The following table holds the effective hole mass and band gap of 11 crystals that contain scandium. The values come from calculations in VASP 6.6.1 with r2SCAN+rVV10. The crystal structures were relaxed beforehand with PBEsol.

| crystal | hole mass (mₑ) | band gap (eV) |
|---|---|---|
| Sc3PO7 (R3m) | 2.9 | 5.32 |
| ScGaO3 (C2/c) | 2.5 | 3.29 |
| Sc3TaO7 (C222_1) | 1.9 | 3.88 |
| ScAl3O6 (P-3m1) | 0.8 | 4.78 |
| Sc2GaInS6 (Cm) | 0.7 | 1.78 |
| ScGaN2 (P3m1) | 0.7 | 1.35 |
| Sc2AlIn2N5 (R3m) | 0.6 | 1.42 |
| YSc2In2N5 (Cm) | 0.6 | 1.61 |
| ScInS3 (P6_3/mmc) | 0.3 | 1.23 |
| RbMg4ScAs4 (P2/m) | 0.2 | 0.74 |
| ScInSe3 (P6_3/mmc) | 0.1 | 0.57 |

As a tendency, the crystals with the larger band gaps also have the larger effective hole masses. Compared with ScGaO3, ScAl3O6 has a larger band gap (4.78 eV against 3.29 eV) but an effective hole mass that is smaller (0.8 mₑ against 2.5 mₑ). This pair runs against the tendency. YSc2In2N5 and ScGaN2 form another exception. Of the two, YSc2In2N5 has the larger band gap, 1.61 eV against 1.35 eV, but its effective hole mass of 0.6 mₑ is smaller than the 0.7 mₑ of ScGaN2. Sc3PO7 shows the largest effective hole mass in the table, 2.9 mₑ. The smallest effective hole mass, 0.1 mₑ, belongs to ScInSe3.